### Point defects in crystals that contain caesium: defect formation energy, gap between filled and empty levels and outward shift of the neighbours

This table gives calculated values of the defect formation energy, gap between filled and empty levels and outward shift of the neighbours for 8 point defects in crystals that contain caesium. The calculations were carried out with PBE in GPAW.

```json
[
  {"crystal": "Cs2PdCl4", "crystal structure": "P4/mmm", "defect": "Cl vacancy, cell of 27 atoms", "defect formation energy (eV)": 2.292, "gap between filled and empty levels (eV)": 0.6, "mean outward shift of neighbours (Å)": 0.19},
  {"crystal": "CsI", "crystal structure": "CsCl type", "defect": "Cs vacancy, cell of 31 atoms", "defect formation energy (eV)": 3.754, "gap between filled and empty levels (eV)": 0.0, "mean outward shift of neighbours (Å)": 0.13},
  {"crystal": "CsGaS2", "crystal structure": "C2/c", "defect": "Cs vacancy, cell of 31 atoms", "defect formation energy (eV)": 3.662, "gap between filled and empty levels (eV)": 0.0, "mean outward shift of neighbours (Å)": 0.10},
  {"crystal": "Cs3RbCl4", "crystal structure": "Cmmm", "defect": "Cs-on-Rb antisite, cell of 32 atoms", "defect formation energy (eV)": -0.083, "gap between filled and empty levels (eV)": 5.0, "mean outward shift of neighbours (Å)": 0.05},
  {"crystal": "CsRbZrCl6", "crystal structure": "F-43m", "defect": "Cs vacancy, cell of 35 atoms", "defect formation energy (eV)": 5.475, "gap between filled and empty levels (eV)": 0.0, "mean outward shift of neighbours (Å)": 0.03},
  {"crystal": "Cs2HfI6", "crystal structure": "Fm-3m", "defect": "Hf vacancy, cell of 35 atoms", "defect formation energy (eV)": 6.908, "gap between filled and empty levels (eV)": 0.5, "mean outward shift of neighbours (Å)": -0.03},
  {"crystal": "CsAuSe", "crystal structure": "Cmcm", "defect": "Cs vacancy, cell of 23 atoms", "defect formation energy (eV)": 2.525, "gap between filled and empty levels (eV)": 0.0, "mean outward shift of neighbours (Å)": -0.05},
  {"crystal": "CsK3Cl4", "crystal structure": "Pm-3m", "defect": "K-on-Cs antisite, cell of 32 atoms", "defect formation energy (eV)": -0.288, "gap between filled and empty levels (eV)": 4.6, "mean outward shift of neighbours (Å)": -0.14}
]
```

Of the crystals listed, 4 contain chlorine. Their mean gap between filled and empty levels is 2.5 eV, while the mean for all others is 0.1 eV. The gap between filled and empty levels and the defect formation energy tend to move in opposite directions: most crystals with a larger gap between filled and empty levels have a lower defect formation energy. A case that does not fit is that of the Hf vacancy in Cs2HfI6 and the Cs vacancy in CsGaS2. The gap between filled and empty levels is 0.5 eV for the Hf vacancy in Cs2HfI6 and 0.0 eV for the Cs vacancy in CsGaS2, and the defect formation energy is 6.908 eV and 3.662 eV, so the crystal with the larger gap between filled and empty levels here has the higher defect formation energy.

Defect energies here refer to neutral defects and to atoms exchanged with the pure elements.